Calculated density of states near the Fermi level, mean nearest-neighbour distance and work function for films that contain arsenic

What follows is a table of 9 films that contain arsenic. For each, the density of states near the Fermi level, mean nearest-neighbour distance and work function come from calculations with LDA, carried out in CP2K.

| crystal | crystal structure | film | DOS within 0.2 eV of the Fermi level (states/eV per atom) | mean nearest-neighbour distance (Å) | work function (eV) |
|---|---|---|---|---|---|
| VCrAs2(010) | Pmc2_1 | 6.2 Å | 0.903 | 2.3309 | 3.58 |
| CdSnAs2(11-20) | R-3m | 6.0 Å | 0.744 | 2.6603 | 4.64 |
| Mn3AsP2(100) | – | 8 Å, As at the surface | 0.730 | 2.2839 | 4.70 |
| In5As3N2(001) | – | 14 Å, N at the surface | 0.693 | 2.4771 | 4.86 |
| In5As3P2(001) | – | 14 Å, P at the surface | 0.634 | 2.6874 | 4.76 |
| AlAs(001) | – | 8 Å, Al at the surface | 0.572 | 2.5628 | 4.80 |
| AlSb2As3(001) | – | 8 Å, Sb at the surface | 0.403 | 2.5711 | 4.64 |
| NiAs2(111) | – | 10 Å, As at the surface | 0.390 | 2.4462 | 4.80 |
| Ni3As4P2(111) | – | 10 Å, P at the surface | 0.347 | 2.4396 | 5.19 |

The work function ranges from 3.58 eV for VCrAs2(010) up to 5.19 eV for Ni3As4P2(111). As a rule of thumb, the work function runs against the density of states near the Fermi level here. A crystal whose density of states near the Fermi level is higher mostly has a work function that is smaller. One exception is In5As3N2(001). Its density of states near the Fermi level of 0.693 states/eV per atom is higher than the 0.403 states/eV per atom of AlSb2As3(001), but its work function, at 4.86 eV, is larger than that of AlSb2As3(001), at 4.64 eV.